### Table of lattice parameter a and density for crystals with the cubic perovskite structure

Values of lattice parameter a and density are given for 15 crystals with the cubic perovskite structure. They were obtained from PBE calculations run in VASP. The column of mean atomic mass is obtained directly from the composition.

| crystal | a (Å) | mean atomic mass (u) | density (g/cm³) |
|---|---|---|---|
| NbPdRe3 | 4.617 | 151.6 | 12.8 |
| SmGaTe3 | 5.361 | 120.6 | 6.5 |
| SmAuSe3 | 5.065 | 116.8 | 7.5 |
| BeSnI3 | 6.053 | 101.7 | 3.8 |
| HoPdAs3 | 4.913 | 99.2 | 6.9 |
| VTlSe3 | 4.935 | 98.4 | 6.8 |
| CrPtSe3 | 4.977 | 96.8 | 6.5 |
| CsCrBr3 | 5.365 | 84.9 | 4.6 |
| CsPbF3 | 4.902 | 79.4 | 5.6 |
| PbZrO3 | 4.186 | 69.3 | 7.8 |
| TaCrS3 | 4.785 | 65.8 | 5.0 |
| SnBrCl3 | 5.265 | 61.0 | 3.5 |
| MgSiSe3 | 4.867 | 57.9 | 4.2 |
| RbVS3 | 4.716 | 46.5 | 3.7 |
| CaScSi3 | 4.995 | 33.9 | 2.3 |

The density is highest for NbPdRe3 and lowest for CaScSi3, at 12.8 g/cm³ and 2.3 g/cm³ respectively. Crystals with a higher mean atomic mass tend to have a higher density. The trend does not hold for BeSnI3 relative to PbZrO3: mean atomic mass 101.7 u against 69.3 u, density 3.8 g/cm³ against 7.8 g/cm³. The crystal with the higher mean atomic mass thus has the lower density. Density is the mean atomic mass divided by the volume per atom. For BeSnI3 the volume per atom is 44.37 Å³, for PbZrO3 it is 14.67 Å³. This difference outweighs the heavier atoms of BeSnI3, so BeSnI3 is the less dense crystal.